## Crystals of space group F-43m: density of states near the Fermi level and volume per atom

Below you will find 19 crystals of space group F-43m, together with their density of states near the Fermi level and volume per atom. These numbers were calculated using SIESTA 5.4.2 and LDA. Bear in mind that the mean atomic mass needs no calculation of this kind, since it comes straight from the formula.

```
crystal,mean atomic mass (u),DOS within 0.2 eV of the Fermi level (states/eV per atom),volume per atom (Å³)
HfInIrRu,146.65,0.118,16.1
Cu2AuSb,111.46,0.433,16.0
Na2InPb,92.00,0.588,25.6
NiCuAgSn,87.20,0.378,14.3
Li2AuSb,83.15,0.073,16.9
TiCu4Pt,82.86,0.392,12.1
TiCu4Ir,82.38,0.759,12.0
Li2InAu,81.42,0.293,16.2
Li2InPt,80.95,0.341,15.2
Mg2GaPt,78.35,0.253,15.7
AlNiAg2,75.35,0.401,14.1
Mn2CoSb,72.64,0.780,12.6
TiCu4Ru,67.19,1.017,12.0
Mn2CoGe,60.36,0.853,11.0
Li2InRh,57.90,0.346,14.8
AlNiCu2,53.19,0.377,11.2
BaAlAuH6,40.81,0.123,12.4
BaAlAgH6,30.91,0.062,12.3
BaAlCuH6,25.99,0.078,11.2
```

The volume per atom ranges from 11.0 Å³ for Mn2CoGe up to 25.6 Å³ for Na2InPb. The volume per atom and the mean atomic mass tend to rise together in this table, although not without exception. Not every pair follows this. The mean atomic mass of Li2InRh (57.90 u) is lower than that of TiCu4Ir (82.38 u), even though Li2InRh has a larger volume per atom, 14.8 Å³ against 12.0 Å³. We see this again for Li2InAu and NiCuAgSn. Here Li2InAu has the larger volume per atom, 16.2 Å³ compared with 14.3 Å³ for NiCuAgSn. Even so, its mean atomic mass is lower, at 81.42 u as opposed to 87.20 u. Only one element differs along the series BaAlCuH6 11.2 Å³, BaAlAgH6 12.3 Å³, BaAlAuH6 12.4 Å³, each time taking the next element down the same group, and each step brings a rise in the volume per atom. Two crystals can share nearly the same volume per atom and still differ in mean atomic mass: HfInIrRu has 16.1 Å³ and 146.65 u, while Li2InAu has 16.2 Å³ and 81.42 u. A calculation like this says nothing about whether all of these crystals can be made. Some exist only on paper.